### Calculated distance to the site's neighbours, density of states near the Fermi level and change in volume per atom for point defects in crystals that contain aluminium

This brief covers 16 point defects in crystals that contain aluminium. The distance to the site's neighbours, density of states near the Fermi level and change in volume per atom in the table come from my PBE calculations in the unnamed plane-wave code.

| crystal | crystal structure | defect | mean distance to neighbours (Å) | DOS within 0.4 eV of the Fermi level (states/eV per atom) | change in volume (%) |
|---|---|---|---|---|---|
| AlGaPN | Pmm2 | Si-doped, cell of 32 atoms | 2.025 | 0.06 | -0.63 |
| V3Al3C4O4 | Pm | 25% F | 2.059 | 0.31 | 1.11 |
| Al2FeB6 | R-3m | 6.25% Ge | 2.411 | 0.21 | 0.85 |
| Al3FeCo4 | Im-3m | Mo-doped, cell of 32 atoms | 2.489 | 0.48 | 1.59 |
| Al5Rh2 | P6_3/mmc | Ir-doped, cell of 28 atoms | 2.545 | 0.19 | 0.39 |
| Y2AlSi2 | Immm | 6.25% Ga | 2.572 | 0.47 | 0.46 |
| Al6CoRh3Ru2 | Pmmm | 8.33% Fe | 2.580 | 0.36 | -0.30 |
| Al3Cu2PtIr2 | Cmm2 | Fe-doped, cell of 32 atoms | 2.677 | 0.42 | -0.38 |
| AlCu | WC type | Li-doped, cell of 36 atoms | 2.708 | 0.27 | 0.32 |
| Al4CoCu2Ir | Cmm2 | Fe-doped, cell of 32 atoms | 2.732 | 0.13 | 0.03 |
| TiTaAl8 | P2/m | Ga-doped, cell of 40 atoms | 2.893 | 0.53 | 0.01 |
| Al13Os4 | C2/m | 3.85% Sn | 2.929 | 0.22 | 1.32 |
| Ta3AlC2 | P6_3/mmc | 16.7% Fe | 2.975 | 0.31 | -0.08 |
| Hf4AlN3 | P6_3/mmc | 25% Si | 2.989 | 0.27 | -0.78 |
| AlAg6Sn | Pmm2 | Cd-doped, cell of 32 atoms | 2.994 | 0.29 | 0.85 |
| Nb6AlSiC4 | P-6m2 | Pb-doped, cell of 48 atoms | 3.054 | 0.42 | 1.11 |

I find no clear link between the change in volume per atom and the density of states near the Fermi level for these crystals. Of all entries, Mo-doped Al3FeCo4 shows the largest change in volume per atom, 1.59 %. At the other end is Hf4AlN3 with 25% Si, with -0.78 %.